Calculation setup: PW91, code SIESTA 5.4.2. The table gives elastic constant C11, elastic constant C13 and bulk modulus for 6 crystals that contain antimony.

\begin{tabular}{lrrrr}
\hline
crystal & structure & C11 (GPa) & C13 (GPa) & bulk modulus (GPa) \\
\hline
AlIn2SbP2 & I-4m2 & 105 & 43 & 56.5 \\
GaAlSb2 & P3m1 & 89 & 20 & 46.7 \\
AlIn2SbAs2 & I-4m2 & 89 & 38 & 49.4 \\
In2SbP & R3m & 78 & 26 & 45.2 \\
Mg2CdSb2 & P-3m1 & 58 & 26 & 41.8 \\
KMgSb & P4/nmm & 54 & 13 & 22.9 \\
\hline
\end{tabular}

Bulk modulus tends to follow elastic constant C11: the entries with a higher elastic constant C11 mostly show a higher bulk modulus. Splitting the table, the 3 crystals that contain aluminium average 50.9 GPa in bulk modulus, against 36.6 GPa for all others. Of all entries, AlIn2SbP2 has the highest bulk modulus, at 56.5 GPa. KMgSb has the lowest, at 22.9 GPa.